The workflow computed minimum direct gap, electron affinity and ionisation energy for 8 films with (100) faces. It used revPBE as the method and GPAW as the program. The results are collected in the following table. PBEsol was used for an earlier relaxation of the crystal structures.

| crystal | crystal structure | film | minimum direct gap (eV) | electron affinity (eV) | ionisation energy (eV) |
|---|---|---|---|---|---|
| Si3GeSn2(100) | Imm2 | 6.2 Å, H-capped | 1.1 | 3.5 | 4.564 |
| SrBrF(100) | P4/nmm | 4.2 Å | 4.9 | 2.0 | 6.963 |
| TiO2(100) | P4_2/mnm | 11.5 Å | 2.0 | 5.4 | 7.474 |
| AlGaS3(100) | C2/m | 15.1 Å | 1.2 | 5.1 | 6.250 |
| GaIn2AsP2(100) | Imm2 | 8.2 Å | 1.3 | 3.8 | 5.019 |
| Ga2O3(100) | C2/m | 6.0 Å | 2.4 | 4.6 | 6.912 |
| SiO2(100) | rutile | 14.7 Å | 4.7 | 3.5 | 8.222 |
| ZrTiO4(100) | C2/m | 6.1 Å | 3.6 | 3.9 | 7.492 |

Crystals with a higher ionisation energy mostly have a larger minimum direct gap as well. Compare ZrTiO4(100) with SrBrF(100). The ionisation energy is 7.492 eV for ZrTiO4(100) and 6.963 eV for SrBrF(100), so it is higher for ZrTiO4(100). The minimum direct gap is 3.6 eV for ZrTiO4(100) and 4.9 eV for SrBrF(100), which is smaller for ZrTiO4(100). For SrBrF(100) the ionisation energy is 6.963 eV, and for Ga2O3(100) it is 6.912 eV. These are close. The minimum direct gap is 4.9 eV and 2.4 eV, which is a clear difference. The mean minimum direct gap is 1.6 eV for the 3 crystals that contain gallium and 3.3 eV for all others.